**Films with (110) faces, ionisation energy and band gap**

Listed below are the ionisation energy and band gap of 12 films with (110) faces, as calculated with r2SCAN+rVV10 in the unnamed code.

```
crystal,crystal structure,film,ionisation energy (eV),band gap (eV)
CaF2(110),fluorite,3.8 Å,7.674,6.82
TiO2(110),Pbcn,10.5 Å,7.622,3.04
YPO4(110),I4_1/amd,7.3 Å,7.610,5.24
YTaO4(110),C2/c,4.7 Å,6.495,4.95
Mn2As2O7(110),C2/m,5.2 Å,6.338,2.05
Cs2PtI2Br4(110),–,"8 Å, I at the surface",5.865,1.04
AlN(110),zinc blende,18.6 Å,5.852,3.27
MgZnTe2(110),I-42d,11.1 Å,5.745,2.50
Cs2PtH2Br4(110),–,"8 Å, H at the surface",5.704,2.80
HgZnTe2(110),I-42d,8.9 Å,5.282,1.48
PbS(110),rock salt,14.6 Å,4.393,0.27
LaNiBi(110),half-Heusler,9.4 Å,3.421,0.46
```

On the whole, a larger band gap tends to come with a higher ionisation energy. Cs2PtH2Br4(110) and Cs2PtI2Br4(110) go against this tendency. With a band gap of 2.80 eV, Cs2PtH2Br4(110) is above Cs2PtI2Br4(110) (1.04 eV), while the ionisation energy of Cs2PtH2Br4(110), 5.704 eV, is lower than that of Cs2PtI2Br4(110), 5.865 eV. A further case that runs against the tendency: YTaO4(110) has a larger band gap than TiO2(110) (4.95 eV and 3.04 eV), and still its ionisation energy is lower, at 6.495 eV compared with 7.622 eV for TiO2(110). Of all crystals here, LaNiBi(110) comes out with the lowest ionisation energy, 3.421 eV. At the other end is CaF2(110), with 7.674 eV. The 4 crystals that contain oxygen have a mean ionisation energy of 7.016 eV, while the others average 5.492 eV.